# Crystals that contain magnesium: shear modulus, mean nearest-neighbour distance and longitudinal speed of sound

I calculated the shear modulus, mean nearest-neighbour distance and longitudinal speed of sound of 11 crystals that contain magnesium with PET-OMAD-S, using UPET, and the table lists the results.

```json
[
  {"crystal": "Ca2MgCd3Sb4", "structure": "Cm", "shear modulus (GPa)": 21.74, "mean nearest-neighbour distance (Å)": 2.917, "longitudinal speed of sound (km/s)": 3.599},
  {"crystal": "MgSc3B8", "structure": "P6/mmm", "shear modulus (GPa)": 168.66, "mean nearest-neighbour distance (Å)": 2.030, "longitudinal speed of sound (km/s)": 10.606},
  {"crystal": "Mg3ScB8", "structure": "P6/mmm", "shear modulus (GPa)": 137.44, "mean nearest-neighbour distance (Å)": 2.007, "longitudinal speed of sound (km/s)": 10.805},
  {"crystal": "MgNi2Sn", "structure": "Heusler", "shear modulus (GPa)": 49.13, "mean nearest-neighbour distance (Å)": 2.638, "longitudinal speed of sound (km/s)": 4.931},
  {"crystal": "CaMg2SbAs", "structure": "P-3m1", "shear modulus (GPa)": 30.44, "mean nearest-neighbour distance (Å)": 2.811, "longitudinal speed of sound (km/s)": 4.761},
  {"crystal": "MgPb2S3", "structure": "P-3m1", "shear modulus (GPa)": 38.12, "mean nearest-neighbour distance (Å)": 2.786, "longitudinal speed of sound (km/s)": 4.136},
  {"crystal": "MgCd2Se3", "structure": "P3m1", "shear modulus (GPa)": 13.48, "mean nearest-neighbour distance (Å)": 2.603, "longitudinal speed of sound (km/s)": 3.706},
  {"crystal": "Ca2MgPd2", "structure": "Immm", "shear modulus (GPa)": 25.89, "mean nearest-neighbour distance (Å)": 2.812, "longitudinal speed of sound (km/s)": 4.381},
  {"crystal": "Mg3Sb2", "structure": "C2/m", "shear modulus (GPa)": 19.39, "mean nearest-neighbour distance (Å)": 2.871, "longitudinal speed of sound (km/s)": 4.172},
  {"crystal": "Lu2Mg3Sc", "structure": "P-3m1", "shear modulus (GPa)": 23.11, "mean nearest-neighbour distance (Å)": 3.133, "longitudinal speed of sound (km/s)": 3.791},
  {"crystal": "Mg2VInO6", "structure": "Cc", "shear modulus (GPa)": 33.08, "mean nearest-neighbour distance (Å)": 1.899, "longitudinal speed of sound (km/s)": 5.782}
]
```

I see a general tendency for the mean nearest-neighbour distance to be smaller in crystals whose longitudinal speed of sound is higher. Ca2MgPd2 has a higher longitudinal speed of sound than MgCd2Se3 (4.381 km/s against 3.706 km/s), yet its mean nearest-neighbour distance is larger: 2.812 Å against 2.603 Å. No crystal here exceeds the mean nearest-neighbour distance of Lu2Mg3Sc, which is 3.133 Å, and none falls below that of Mg2VInO6, which is 1.899 Å.